Maximum gap near the Fermi level and defect formation energy across point defects in crystals that contain sulfur

Below are 9 point defects in crystals that contain sulfur. For each one, the table gives maximum gap near the Fermi level and defect formation energy. The values come from PBE+D3(BJ) calculations in the unnamed code.

```
crystal     crystal structure                                                                  defect  max. gap near the Fermi level (eV)  defect formation energy (eV)
LiH3CS3                Pna2_1                                             C vacancy, cell of 63 atoms                               1.666                        -0.338
Al6Se5S                    Cm                                       Se interstitial, cell of 37 atoms                               1.281                        -0.425
GaS                      R-3m  Ga vacancy, +2.4% biaxial strain in the (0001) plane, cell of 51 atoms                               1.005                         1.109
ZrHf2S6                  C2/m                                        H interstitial, cell of 28 atoms                               0.817                         0.672
Al8Se7S                    Cm                              Se vacancy (site 3 of 7), cell of 31 atoms                               0.692                         3.334
PtSnSe2S2                  Pm                    Se vacancy (next to 1 Pt and 2 Sn), cell of 23 atoms                               0.529                         1.415
Mo4TeSe4S3                 Pm                       Te-on-Se antisite (site 1 of 4), cell of 24 atoms                               0.468                         0.829
WMoSe2S2                   Cm                                             W vacancy, cell of 35 atoms                               0.425                         6.008
GaTlSeS                  P3m1                              S vacancy (next to 3 Tl), cell of 31 atoms                               0.267                         1.229
```

The defect formation energy ranges from -0.425 eV for the Se interstitial in Al6Se5S to 6.008 eV for the W vacancy in WMoSe2S2. As a rule, a larger maximum gap near the Fermi level comes with a lower defect formation energy. The rule is not strict. The Se vacancy in Al8Se7S and the Te-on-Se antisite in Mo4TeSe4S3 are one exception. The maximum gap near the Fermi level of the Se vacancy in Al8Se7S is larger (0.692 eV against 0.468 eV). But its defect formation energy is higher (3.334 eV against 0.829 eV). Two conventions apply. The defects are neutral, and atoms are exchanged with the pure elements.